Calculated density of states near the Fermi level, mean nearest-neighbour distance and work function of films that contain calcium

The table below lists the density of states near the Fermi level, mean nearest-neighbour distance and work function of 7 films that contain calcium, all calculated with PBE in CP2K.

```
crystal          crystal structure                     film  DOS within 0.2 eV of the Fermi level (states/eV per atom)  mean nearest-neighbour distance (Å)  work function (eV)
CaSi2(11-20)                     –  12 Å, Ca at the surface                                                        0.2                               2.6123                3.86
CaNi2As2(100)               I4/mmm                    6.2 Å                                                        0.6                               2.4634                3.83
Ca2LaSi6(11-20)                  –  12 Å, La at the surface                                                        0.3                               2.6065                3.70
CaSiGe(11-20)                  R3m                    5.9 Å                                                        0.8                               2.6414                3.66
CaSi(001)                     Cmcm                    3.9 Å                                                        1.2                               2.6810                2.87
BaSr2Ca(010)                     –  13 Å, Ca at the surface                                                        1.4                               4.0355                2.39
Ca2N(11-20)                   R-3m                    5.4 Å                                                        0.6                               2.2662                2.11
```

The work function and the density of states near the Fermi level tend to move in opposite directions: a larger work function mostly goes with a lower density of states near the Fermi level. The trend does not hold for CaSi(001) and Ca2N(11-20). Although the work function of CaSi(001) is larger (2.87 eV against 2.11 eV), its density of states near the Fermi level of 1.2 states/eV per atom is higher than the 0.6 states/eV per atom of Ca2N(11-20). Of the crystals listed, CaSi2(11-20) has the largest work function (3.86 eV) and Ca2N(11-20) the smallest (2.11 eV). Of the crystals in the table, 4 contain silicon. Their work function averages 3.52 eV, against 2.78 eV for the others.